# Band gap and mean nearest-neighbour distance: calculated values for films that contain indium

For 14 films that contain indium, the band gap and mean nearest-neighbour distance were calculated with r2SCAN in GPAW. The results are listed in the table below.

| crystal | crystal structure | film | band gap (eV) | mean nearest-neighbour distance (Å) |
|---|---|---|---|---|
| Ga2InSbAs2(100) | Imm2 | 4.2 Å | 1.58 | 2.48 |
| Ga2InAs3(010) | Imm2 | 12.5 Å | 1.06 | 2.47 |
| Al3In2B10(10-11) | – | 10 Å, In at the surface | 0.00 | 1.91 |
| InI(010) | Cmcm | 18.6 Å | 1.68 | 3.21 |
| InAg3(111) | Cu3Au type | 4.8 Å | 0.00 | 2.96 |
| InCuSeS(010) | Cc | 4.0 Å | 1.77 | 2.34 |
| GaIn2Sb2As(11-20) | P3m1 | 8.8 Å | 1.00 | 2.64 |
| InP(11-20) | wurtzite | 4.1 Å | 2.28 | 2.48 |
| AlIn2As2P(010) | Imm2 | 6.2 Å | 0.84 | 2.52 |
| InAlN2(001) | – | 8 Å, In at the surface | 0.33 | 2.02 |
| Al2InAs3(11-20) | P3m1 | 8.2 Å | 1.53 | 2.47 |
| AlInAs2(10-10) | P-3m1 | 6.7 Å | 0.00 | 2.66 |
| In3Ru(001) | P4_2/mnm | 10.9 Å | 0.00 | 2.67 |
| YIn3(111) | Cu3Au type | 10.5 Å | 0.00 | 3.20 |

- No crystal in the table exceeds the mean nearest-neighbour distance of InI(010), which is 3.21 Å, and none falls below that of Al3In2B10(10-11), which is 1.91 Å.
- Knowing the mean nearest-neighbour distance of a crystal in this table does not allow a useful estimate of its band gap.
- Compare GaIn2Sb2As(11-20) and In3Ru(001). Their mean nearest-neighbour distances, 2.64 Å and 2.67 Å, are close, while their band gaps, 1.00 eV and 0.00 eV, differ markedly.